Results for crystals that contain antimony: estimated Vickers hardness and density

The table below lists the estimated Vickers hardness and density of 7 crystals that contain antimony, calculated with MACE-MPA-0 in MACE.

```
crystal,structure,estimated Vickers hardness (GPa),density (g/cm³)
Al2In4Sb3P3,P3m1,3.35,4.618
Al4B4Sb5As3,P3m1,4.64,4.700
Ga6Sb2AsP3,Pm,5.01,4.779
Ga4Sb3P,P-43m,4.23,5.138
AlGa2In3Sb6,Cm,3.19,5.231
GaIn5SbAs5,P3m1,3.18,5.307
GaIn4Sb5,I-4m2,2.81,5.432
```

On the whole, the density tended to be lower where the estimated Vickers hardness was higher. The trend did not hold for Ga6Sb2AsP3 and Al2In4Sb3P3: Ga6Sb2AsP3 had the higher estimated Vickers hardness (5.01 GPa, against 3.35 GPa for Al2In4Sb3P3), but its density, 4.779 g/cm³, was higher than that of Al2In4Sb3P3, 4.618 g/cm³. Taking only the 3 crystals that contain phosphorus gave a mean density of 4.845 g/cm³. The other crystals averaged 5.168 g/cm³. The highest density in the table was found for GaIn4Sb5, at 5.432 g/cm³. The lowest density was that of Al2In4Sb3P3, at 4.618 g/cm³.